Calculated values of change in volume per atom and substitution energy, hafnium-doped crystals

This table collects calculated change in volume per atom and substitution energy for 12 hafnium-doped crystals. The calculations used PBE and were carried out in GPAW.

```
crystal   crystal structure                                                             defect  change in volume (%)  substitution energy (eV)
VGaC2                   R3m                                         Hf-doped, cell of 28 atoms                   2.4                    −0.024
TiTaNbC3               P3m1                                         Hf-doped, cell of 24 atoms                   1.9                     0.006
ZrTiN2                 R-3m                                         Hf-doped, cell of 28 atoms                   1.7                    −0.098
TiCo6W               P4/mmm                                         Hf-doped, cell of 32 atoms                   1.3                     0.312
TiSi                   Pnma                                         Hf-doped, cell of 32 atoms                   1.1                     0.075
BaNaP6                   Cm                                         Hf-doped, cell of 32 atoms                   0.2                    −0.199
ZrCuSiAs             P4/nmm                                         Hf-doped, cell of 32 atoms                  −0.1                     0.357
LiSc2Ga2             P4/mbm                                         Hf-doped, cell of 30 atoms                  −0.7                     0.332
Li                      bcc                                         Hf-doped, cell of 54 atoms                  −1.0                     2.075
CaBe2Ge2             P4/nmm                                         Hf-doped, cell of 40 atoms                  −1.5                     1.495
YC2                    Immm  Hf-doped, +1% biaxial strain in the (100) plane, cell of 24 atoms                  −1.7                     1.172
La2Bi                I4/mmm                                         Hf-doped, cell of 30 atoms                  −2.3                     2.196
```

Hf-doped La2Bi shows the highest substitution energy in the table (2.196 eV). The lowest substitution energy belongs to Hf-doped BaNaP6 (−0.199 eV). In general, a larger change in volume per atom goes with a lower substitution energy in this table. One exception is Hf-doped TiTaNbC3 compared with Hf-doped BaNaP6. Its change in volume per atom of 1.9 % exceeds the 0.2 % of Hf-doped BaNaP6, while its substitution energy of 0.006 eV is higher than the −0.199 eV of Hf-doped BaNaP6. Crystals that contain titanium, 4 in total, average 0.074 eV in substitution energy, compared with 0.926 eV for the remaining ones. The defects are neutral, and their energies are for atoms exchanged with the pure elements.